Point defects in crystals that contain cadmium, with calculated change in volume per atom, distance to the site's neighbours and maximum gap near the Fermi level

This entry recorded the change in volume per atom, distance to the site's neighbours and maximum gap near the Fermi level of 11 point defects in crystals that contain cadmium. All values were calculated at the PBEsol level with the unnamed plane-wave code.

| crystal | crystal structure | defect | change in volume (%) | mean distance to neighbours (Å) | max. gap near the Fermi level (eV) |
|---|---|---|---|---|---|
| MgCd3Te4 | R3m | 25% As | -5.63 | 2.64 | 0.51 |
| Cd6Se5S | R3 | 4.17% Ag | -0.47 | 2.57 | 0.49 |
| Cd5HgSe5S | R3 | Mg-doped, cell of 24 atoms | -0.62 | 2.56 | 0.45 |
| CdSe | zinc blende | Ga-doped, cell of 32 atoms | -0.14 | 2.48 | 0.39 |
| CdGeP2 | I-42d | 25% Si | 1.42 | 2.47 | 0.27 |
| CdS | wurtzite | 25% Ti | -3.73 | 2.42 | 1.32 |
| Zn2CdHgS4 | P3m1 | Cu-doped, cell of 32 atoms | -1.07 | 2.30 | 0.68 |
| CdSnO3 | Pnma | 25% Bi | 4.02 | 2.20 | 0.78 |
| CdPtF6 | R-3 | In-doped, cell of 32 atoms | 1.54 | 2.12 | 1.23 |
| ScInCdO4 | R3m | F-doped, cell of 28 atoms | 1.24 | 2.07 | 1.24 |
| CdSiP2 | I-42d | 6.25% B | -1.35 | 2.01 | 1.18 |

The table showed a tendency for crystals of larger distance to the site's neighbours to have a smaller maximum gap near the Fermi level. Not every crystal followed this tendency. MgCd3Te4 with 25% As, with a distance to the site's neighbours of 2.64 Å, had a larger distance to the site's neighbours than CdGeP2 with 25% Si (2.47 Å), yet its maximum gap near the Fermi level of 0.51 eV was larger than the 0.27 eV of CdGeP2 with 25% Si. MgCd3Te4 with 25% As showed the largest distance to the site's neighbours in the table (2.64 Å), while the smallest distance to the site's neighbours, 2.01 Å, was found for CdSiP2 with 6.25% B.